This table holds calculated formation energies for 11 crystals that contain mercury, obtained with PBE in GPAW. Unlike the other columns, the mean atomic mass was fixed by the formula alone.

```
crystal               formation energy (eV/atom)  mean atomic mass (u)
Cu5Hg (P3m1)                              0.1847                    86
Na2ZnHgH6 (Fm-3m)                         0.0963                    32
Ag5Hg (P3m1)                              0.0296                   123
KNi2Hg9 (P6/mmm)                          0.0152                   163
Zn2CdHgTe4 (P-42m)                       -0.3875                   119
HgPb2Se3 (P-3m1)                         -0.3890                   142
LuHg (CsCl type)                         -0.4403                   188
MgZnHg2Te2Se2 (Pmm2)                     -0.4951                   113
ZnCdHgSe3 (P3m1)                         -0.5028                   103
Mg2Hg2SeS3 (P3m1)                        -0.7785                    78
Ti2HgN2 (P4mm)                           -0.8098                    65
```

We saw no clear link between the formation energy and the mean atomic mass of these crystals.